Calculated electron affinity, band gap and ionisation energy of films with (100) faces

The table below gives electron affinity, band gap and ionisation energy for 13 films with (100) faces, calculated with HSE06@PBE using GPAW 26.7.0. The atomic positions and cell shapes were taken from a prior relaxation with PBE.

```
crystal,crystal structure,film,electron affinity (eV),band gap (eV),ionisation energy (eV)
GeSnO4(100),Pmn2_1,4.6 Å,6.7,1.5,8.16
GeO2(100),rutile,6.7 Å,6.0,3.8,9.82
Al2GaAs2P(100),I-4m2,6.0 Å,4.8,0.9,5.71
GaAlP2(100),P-4m2,9.7 Å,4.2,1.7,5.98
Al4Ga2As3P3(100),–,"8 Å, P at the surface",3.9,1.9,5.83
Al5P4N(100),Imm2,7.5 Å,3.9,2.3,6.15
SiGeN2O(100),P2_1,4.8 Å,3.9,4.0,7.83
Ga3SbAsP(100),Imm2,8.2 Å,3.7,1.3,4.99
GaAlN2(100),Pca2_1,8.2 Å,3.3,3.2,6.50
ZnSiN2(100),Pna2_1,13.2 Å,3.1,3.4,6.53
YTaO4(100),P2_1,10.3 Å,3.0,4.9,7.94
Si2CN4(100),Aea2,8.3 Å,2.4,5.0,7.39
LaClO(100),P4/nmm,10.3 Å,0.6,6.1,6.71
```

Across the table, a larger band gap tends to go with a smaller electron affinity. GeO2(100) and Ga3SbAsP(100) are an example where the tendency fails: the band gap of GeO2(100) is larger (3.8 eV against 1.3 eV), and still its electron affinity, 6.0 eV, is larger than the 3.7 eV found for Ga3SbAsP(100).